**Density and maximum zone-centre phonon frequency without LO shift of crystals that contain cobalt**

Below you'll find 9 crystals that contain cobalt with their density and maximum zone-centre phonon frequency without LO shift. These are calculated values. The method was PET-OMat-S, run in UPET 0.3.1. The mean atomic mass is simply taken from the composition.

| crystal | structure | mean atomic mass (u) | density (g/cm³) | max. phonon at Γ, no LO shift (cm⁻¹) |
|---|---|---|---|---|
| Co3Ni2Pd2 | I4mm | 72 | 9.87 | 254.7 |
| Co2Ni3PdRu2 | Pmm2 | 75 | 10.19 | 234.0 |
| Co8NiMo | P3m1 | 63 | 9.14 | 279.6 |
| TiTaNbCo9 | P4mm | 71 | 9.95 | 273.7 |
| CoNi4Si10 | R-3m | 38 | 4.83 | 401.9 |
| TiFe3Co2 | Cmmm | 56 | 7.67 | 287.6 |
| CoPt2Mo3Si3 | P3m1 | 91 | 9.36 | 340.2 |
| Mn2Fe5Co | Amm2 | 56 | 8.21 | 311.6 |
| Zn2AlCo3 | I4/mmm | 56 | 7.85 | 335.2 |

For maximum zone-centre phonon frequency without LO shift, CoNi4Si10 is at the top with 401.9 cm⁻¹. Co2Ni3PdRu2 is at the bottom with 234.0 cm⁻¹. Crystals with a higher maximum zone-centre phonon frequency without LO shift mostly have a lower density. It is a tendency, not a strict rule. Compare CoPt2Mo3Si3 with TiFe3Co2. CoPt2Mo3Si3 has the higher maximum zone-centre phonon frequency without LO shift of the two, 340.2 cm⁻¹ against 287.6 cm⁻¹. Its density is still higher, 9.36 g/cm³ against 7.67 g/cm³.